# Calculated density, mean nearest-neighbour distance and formation energy of crystals that contain tantalum

For 15 crystals that contain tantalum I computed density, mean nearest-neighbour distance and formation energy at the PET-OMat-S level in UPET. The table gives the values. The mean atomic mass is not a result of the calculations. It follows directly from the formula.

| crystal | structure | density (g/cm³) | mean nearest-neighbour distance (Å) | formation energy (eV/atom) | mean atomic mass (u) |
|---|---|---|---|---|---|
| Zr2TiTaSi8 | C222 | 5.66 | 2.6081 | -0.50 | 53 |
| TaNb5As3P3 | Cm | 7.86 | 2.5705 | -0.81 | 80 |
| ScTaRu2Si2 | Pmn2_1 | 8.69 | 2.5319 | -0.76 | 81 |
| TaAlFe2 | Heusler | 10.32 | 2.5558 | -0.45 | 80 |
| TaCu5RhMo | Cm | 10.74 | 2.5677 | 0.14 | 87 |
| TiTa2Mo3 | P4/mmm | 11.68 | 2.7757 | -0.13 | 116 |
| Ta2NbC3 | C2/m | 12.02 | 2.2253 | -0.61 | 82 |
| Ta2PtWSi2Ge2 | Pm | 12.37 | 2.5560 | -0.07 | 118 |
| Ta3VC4 | C2/m | 12.37 | 2.1812 | -0.58 | 80 |
| TaFeRu2 | Heusler | 12.38 | 2.6740 | -0.16 | 110 |
| TaNb | P2_1/m | 12.42 | 2.8418 | 0.00 | 137 |
| Ta2Co3Ru3 | Pmmm | 12.97 | 2.6427 | -0.20 | 105 |
| TiTaW | P3m1 | 13.12 | 2.7414 | 0.29 | 138 |
| Ta5Ge3 | P6_3/mcm | 13.77 | 2.6487 | -0.28 | 140 |
| Ta5MoN6 | P-6m2 | 13.86 | 2.2262 | -1.05 | 90 |

Crystals with a larger mean nearest-neighbour distance mostly have a higher formation energy as well. This does not hold for TaFeRu2 and TaCu5RhMo. Although TaFeRu2 has the larger mean nearest-neighbour distance (2.6740 Å against 2.5677 Å), its formation energy of -0.16 eV/atom is lower than that of TaCu5RhMo, 0.14 eV/atom. I find the highest formation energy for TiTaW (0.29 eV/atom) and the lowest for Ta5MoN6 (-1.05 eV/atom).